**Calculated Young's modulus and volume per atom of crystals of three elements**

Calculated Young's modulus and volume per atom are tabulated for 12 crystals of three elements. Calculations were done with PET-OMAD-S in UPET 0.3.1. Mean atomic masses are taken from the formulas, not from the calculations.

```
crystal    structure  mean atomic mass (u)  Young's modulus (GPa)  volume per atom (Å³)
Tl3BiSe3         R3m                   151                     23                29.292
ReTeS          F-43m                   115                    102                21.092
Al3Ga5Au4      P-43m                   101                     49                18.374
MgHgS2        P4/mmm                    72                     88                19.025
Y2AsP         P4/mmm                    71                    123                22.933
MgCuAg          Imma                    65                     95                16.270
KCu2Se2       I4/mmm                    65                     43                20.636
Zr4P3N         Pm-3m                    59                    181                16.504
YInN2         P4/nmm                    58                    254                13.480
TiSnN2          R-3m                    49                    196                12.059
YCuO2       P6_3/mmc                    46                    144                15.047
ScGaN2        P4/mmm                    36                    368                10.438
```

At 368 GPa, the Young's modulus of ScGaN2 is the highest in the table. The lowest is that of Tl3BiSe3, at 23 GPa. A higher Young's modulus mostly goes with a lower mean atomic mass here. Compare ReTeS (Young's modulus 102 GPa, mean atomic mass 115 u) with KCu2Se2 (Young's modulus 43 GPa, mean atomic mass 65 u). ReTeS has the higher Young's modulus, yet the higher mean atomic mass. One more exception concerns YInN2 and YCuO2. The Young's modulus is higher for YInN2 (254 GPa) than for YCuO2 (144 GPa), while the mean atomic mass of YInN2 (58 u) is higher than that of YCuO2 (46 u). Averaged over the 4 crystals that contain nitrogen, the Young's modulus is 250 GPa. Over the remaining crystals it is 83 GPa.